# Table of formation energy, volume per atom and density for crystals of three elements

For 8 crystals of three elements, the table gives the formation energy, volume per atom and density as calculated in UPET at the PET-OMAD-S level. The mean atomic mass was obtained from the formula and is not an output of the runs.

```
crystal	structure	formation energy (eV/atom)	mean atomic mass (u)	volume per atom (Å³)	density (g/cm³)
Pd2SiGe	Pmn2_1	-0.5694	78	15.16	8.59
Mg2AgAu	Heusler	-0.4355	88	17.36	8.45
Ga3AlAs4	R3m	-0.3398	67	22.77	4.88
CuSbS2	R3m	-0.0593	62	21.27	4.87
AlB4As5	Imm2	0.0061	44	15.21	4.86
AlGa2As3	Imm2	-0.3474	65	22.80	4.75
ScGaSb2	P3m1	-0.2006	90	31.44	4.73
Al2AsP	Pm	-0.4939	40	21.63	3.07
```

The formation energy does not follow the density in any clear way here. Ga3AlAs4 and AlB4As5 have nearly the same density, 4.88 g/cm³ and 4.86 g/cm³, but clearly different formation energies: -0.3398 eV/atom and 0.0061 eV/atom. AlB4As5 has the highest formation energy in the table, 0.0061 eV/atom, and Pd2SiGe has the lowest formation energy, -0.5694 eV/atom.